Computed values of band gap and shear modulus for crystals that contain potassium

In the table I have put together the band gap and shear modulus of 13 crystals that contain potassium. I calculated every value myself in VASP at the PBEsol level.

```
crystal	structure	band gap (eV)	shear modulus (GPa)
CsKIBr	P4mm	3.919	4.79
KCu3O2	R-3m	1.253	6.60
KHfPBr2	P-6m2	0.493	7.44
RbK3ZnP2	R3m	0.898	8.10
CsKBr2	P4/mmm	4.057	6.48
Rb3KZnP2	R3m	0.839	7.88
K2CaH4	I4/mmm	3.204	14.72
KAgCl2	P4/mmm	1.257	11.40
KClO3	R3m	5.022	10.74
K2NbBiO6	Fm-3m	0.457	97.56
K2AuBi	Cmcm	0.913	7.58
K4Li4Se3S	I4mm	2.693	16.86
KNa2P	Heusler	0.979	15.15
```

For these crystals, knowing the shear modulus does not tell me much about the band gap. Averaged over the 3 crystals that contain oxygen, the shear modulus is 38.30 GPa. For the remaining crystals the average is 10.04 GPa.